## Results: basal-plane thermal expansion coefficient at 300 K and Poisson's ratio of crystals of space group P3m1

All 10 crystals of space group P3m1 in the table were calculated in VASP with PBEsol, and the basal-plane thermal expansion coefficient at 300 K and Poisson's ratio given are the resulting values.

| crystal | basal-plane thermal expansion coefficient at 300 K (×10⁻⁶/K) | Poisson's ratio |
|---|---|---|
| Cd2SeS | 4.09 | 0.3709 |
| ScAl2N3 | 3.09 | 0.3463 |
| Zn2SeS | 7.44 | 0.3111 |
| TiSi3C4 | 1.84 | 0.3058 |
| Zn2BeS3 | 6.93 | 0.2928 |
| AlGa2N3 | 3.49 | 0.2601 |
| GaAlN2 | 3.48 | 0.2584 |
| AlGaBP3 | 5.31 | 0.2476 |
| Si3Ge | 2.70 | 0.2261 |
| SrAlSiH | 7.09 | 0.1867 |

The table shows no clear relationship between the Poisson's ratio and the basal-plane thermal expansion coefficient at 300 K. Zn2SeS and TiSi3C4 have almost the same Poisson's ratio (0.3111 and 0.3058), but their basal-plane thermal expansion coefficient at 300 K differs clearly: 7.44 ×10⁻⁶/K against 1.84 ×10⁻⁶/K. Of the crystals in the table, 3 contain sulfur. Their mean Poisson's ratio is 0.3249, while that of the others is 0.2616. The Poisson's ratio ranges from 0.1867 for SrAlSiH up to 0.3709 for Cd2SeS.